PBE calculations in CP2K give the maximum gap near the Fermi level and maximum shift of a host atom of the 8 point defects in crystals that contain potassium listed here.

| crystal | crystal structure | defect | max. gap near the Fermi level (eV) | max. shift of a host atom (Å) |
|---|---|---|---|---|
| K2PtC2 | P-3m1 | O interstitial, cell of 31 atoms | 0.344 | 0.63 |
| KPt2Se3 | R-3m | K vacancy, cell of 23 atoms | 0.866 | 0.08 |
| KS | P-62m | S vacancy (site 1 of 2), cell of 35 atoms | 1.425 | 0.90 |
| KInP2S7 | C2 | S vacancy (site 4 of 4), cell of 32 atoms | 1.948 | 0.54 |
| KAgGeF6 | F-43m | Ge vacancy, cell of 35 atoms | 3.166 | 0.50 |
| CsK3Cl4 | Pm-3m | Cl vacancy (next to 6 K), cell of 31 atoms | 3.654 | 0.09 |
| Cs2KScCl6 | Fm-3m | K-on-Cs antisite, cell of 30 atoms | 4.007 | 0.04 |
| KCl | Immm | Cl vacancy, −1% biaxial strain in the (110) plane, cell of 31 atoms | 4.080 | 0.04 |

As a rule, where the maximum shift of a host atom is larger, the maximum gap near the Fermi level is smaller. One exception is the S vacancy in KInP2S7. Its maximum shift of a host atom is larger than that of the K vacancy in KPt2Se3, 0.54 Å against 0.08 Å, but its maximum gap near the Fermi level is larger, 1.948 eV against 0.866 eV.